## Results for single layers: electron affinity, band gap and ionisation energy

We calculated the electron affinity, band gap and ionisation energy of 7 single layers with HSE03 in VASP 6.6.1 and give the results in the table. Structural relaxation was done first, with rev-vdW-DF2, and the calculations here were run on the resulting structures.

| crystal | electron affinity (eV) | band gap (eV) | ionisation energy (eV) |
|---|---|---|---|
| Sn2TeSe | 3.5 | 0.6 | 4.127 |
| ZrSn2Se6 | 5.5 | 0.8 | 6.320 |
| BAs | 4.1 | 1.1 | 5.133 |
| Pb2TeSe | 3.4 | 1.2 | 4.591 |
| Sc2Ge2S5 | 4.9 | 1.4 | 6.222 |
| CrCl3 | 4.5 | 3.7 | 8.282 |
| BN | 1.1 | 5.4 | 6.490 |

The band gap and the ionisation energy tend to go together. A larger band gap usually comes with a higher ionisation energy. One case against the tendency: Pb2TeSe has a band gap of 1.2 eV and ZrSn2Se6 one of 0.8 eV, but the ionisation energy of Pb2TeSe (4.591 eV) is lower than that of ZrSn2Se6 (6.320 eV). Split by whether they contain selenium, the crystals give mean band gaps of 0.9 eV (the 3 that do) and 2.9 eV (the rest). The largest band gap in the set belongs to BN at 5.4 eV, the smallest to Sn2TeSe at 0.6 eV.